**A table of point defects in crystals that contain zinc with their defect formation energy and gap between filled and empty levels**

For this exercise, the defect formation energy and gap between filled and empty levels of 8 point defects in crystals that contain zinc were calculated with r2SCAN, using VASP, and collected in the table below.

```
crystal,crystal structure,defect,defect formation energy (eV),gap between filled and empty levels (eV)
Ti2ZnCdO6,R3,"Zn-on-Cd antisite, cell of 40 atoms",-0.498,3.570
CdZnS2,P-4m2,"Zn-on-Cd antisite, cell of 32 atoms",-0.338,1.945
Zn2CdHg3Se3S3,P31m,"S-on-Se antisite, cell of 36 atoms",-0.072,0.535
ZnAlInSe4,I-4,"In-on-Al antisite, cell of 35 atoms",0.874,1.972
KZn4As3,P4/mmm,"K vacancy, cell of 31 atoms",2.232,0.000
MgZn2S3,I-4m2,"Cu interstitial, cell of 31 atoms",3.126,0.000
MgZn4Te5,R3m,"Te vacancy (site 3 of 5), cell of 29 atoms",3.500,1.582
Zn2InCuSe4,I-42m,"Cu-on-Se antisite, cell of 32 atoms",3.888,0.000
```

We split the table into the 3 crystals that contain cadmium and the others. The mean gap between filled and empty levels was 2.017 eV for the first group and 0.711 eV for the second. Crystals with a larger gap between filled and empty levels mostly had a lower defect formation energy, though the tendency was not strict. Comparing the Te vacancy in MgZn4Te5 with the K vacancy in KZn4As3 gave a counterexample. The gap between filled and empty levels of the Te vacancy in MgZn4Te5, 1.582 eV, was larger than that of the K vacancy in KZn4As3, 0.000 eV, whereas its defect formation energy, 3.500 eV, was higher than the 2.232 eV found for the K vacancy in KZn4As3.

The defects carried no charge. Their energies assumed that atoms were exchanged with the pure elements.